Crystals that contain oxygen: effective electron masses

For 12 crystals that contain oxygen we calculated the effective electron masses with PBEsol in SIESTA 5.4.2, and the table collects those values. Just so it's clear, the relaxation of the structures was done earlier, with r2SCAN. The mean atomic mass is set by the formula alone, and the calculations don't enter into it.

```json
[
  {"crystal": "Li4Al3GaO8 (P1)", "electron mass (mₑ)": 0.46, "mean atomic mass (u)": 19.15},
  {"crystal": "Si3SnO8 (Cmmm)", "electron mass (mₑ)": 0.37, "mean atomic mass (u)": 27.58},
  {"crystal": "ZrTiO4 (P2/c)", "electron mass (mₑ)": 1.83, "mean atomic mass (u)": 33.85},
  {"crystal": "LuScSi2O7 (C2/m)", "electron mass (mₑ)": 2.19, "mean atomic mass (u)": 35.28},
  {"crystal": "LuYSi2O7 (C2)", "electron mass (mₑ)": 0.50, "mean atomic mass (u)": 39.28},
  {"crystal": "ScAlIn2O6 (P-6m2)", "electron mass (mₑ)": 0.27, "mean atomic mass (u)": 39.76},
  {"crystal": "YNbO4 (Cmmm)", "electron mass (mₑ)": 0.82, "mean atomic mass (u)": 40.97},
  {"crystal": "BaSrTi2O6 (Pmm2)", "electron mass (mₑ)": 0.62, "mean atomic mass (u)": 41.67},
  {"crystal": "Sr2HfTiO6 (Amm2)", "electron mass (mₑ)": 1.74, "mean atomic mass (u)": 49.76},
  {"crystal": "HfMoO5 (Cm)", "electron mass (mₑ)": 1.04, "mean atomic mass (u)": 50.63},
  {"crystal": "KLaHf2O6 (P4/mmm)", "electron mass (mₑ)": 0.55, "mean atomic mass (u)": 63.10},
  {"crystal": "LaYAu2O4 (P-6m2)", "electron mass (mₑ)": 0.53, "mean atomic mass (u)": 85.72}
]
```

For effective electron mass, the two ends are LuScSi2O7 at 2.19 mₑ and ScAlIn2O6 at 0.27 mₑ. For mean atomic mass and effective electron mass, there's no clear pattern across the table. The 3 crystals that contain titanium have a mean effective electron mass of 1.40 mₑ, and the rest have one of 0.75 mₑ.